Calculated basal-plane thermal expansion coefficient at 300 K, band gap and transverse speed of sound of crystals that contain oxygen

The table below lists the basal-plane thermal expansion coefficient at 300 K, band gap and transverse speed of sound of 15 crystals that contain oxygen. All values were calculated with PBEsol in Quantum ESPRESSO 7.5.

```
crystal  structure  basal-plane thermal expansion coefficient at 300 K (×10⁻⁶/K)  band gap (eV)  transverse speed of sound (km/s)
BPO4           I-4                                                         11.86           7.34                               4.7
YPO4      I4_1/amd                                                          4.35           5.97                               3.8
NaYO2         R-3m                                                         10.15           4.37                               3.6
YScP2O8      I-4m2                                                          5.10           4.36                               4.2
CaMgO2        R-3m                                                         12.36           4.34                               5.0
KScO2         R-3m                                                         11.18           3.62                               4.4
RbYO2         R-3m                                                         10.82           3.59                               3.2
LiTaO3      P6_322                                                          9.23           3.26                               3.8
BaZrO3      I4/mcm                                                         14.56           3.22                               3.7
LiNbO3        P6_3                                                          9.24           3.19                               4.3
CaCrO4    I4_1/amd                                                          5.37           2.27                               3.0
KNbO3          R3m                                                          4.12           2.14                               3.2
RbTlO2        R-3m                                                         13.73           0.94                               1.9
GaCuO2        R-3m                                                          9.27           0.93                               3.1
Zr2CO         R-3m                                                          7.00           0.00                               4.2
```

For the crystals listed, transverse speed of sound and basal-plane thermal expansion coefficient at 300 K appear to be unrelated. Of the crystals in the table, BaZrO3 has the largest basal-plane thermal expansion coefficient at 300 K, 14.56 ×10⁻⁶/K, and KNbO3 has the smallest, 4.12 ×10⁻⁶/K.